For 6 crystals of three elements we have calculated the density, volume per atom and band gap with PBE0, using VASP, and the results are collected in the following table. The column for the mean atomic mass requires no calculation, as it is given by the formula of each crystal.

| crystal | structure | density (g/cm³) | volume per atom (Å³) | mean atomic mass (u) | band gap (eV) |
|---|---|---|---|---|---|
| GaAl3As4 | Amm2 | 4.1 | 22.857 | 56 | 2.67 |
| KTaO3 | cubic perovskite | 7.0 | 12.688 | 54 | 4.23 |
| Ga3BAs4 | Pmm2 | 5.3 | 20.242 | 65 | 1.89 |
| Cs2SnI6 | Fm-3m | 4.6 | 46.115 | 127 | 1.70 |
| ZnSnP2 | P-4m2 | 4.5 | 22.579 | 62 | 2.00 |
| MgHgSe2 | P-4m2 | 5.7 | 27.846 | 96 | 2.14 |

- The band gap ranges from 1.70 eV for Cs2SnI6 up to 4.23 eV for KTaO3.
- In most cases, a crystal with a higher mean atomic mass has a smaller band gap, though this should be read as a tendency rather than a strict rule.
- MgHgSe2 is one case that doesn't fit. Its mean atomic mass of 96 u is higher than the 65 u of Ga3BAs4. Its band gap of 2.14 eV is larger than the 1.89 eV of Ga3BAs4.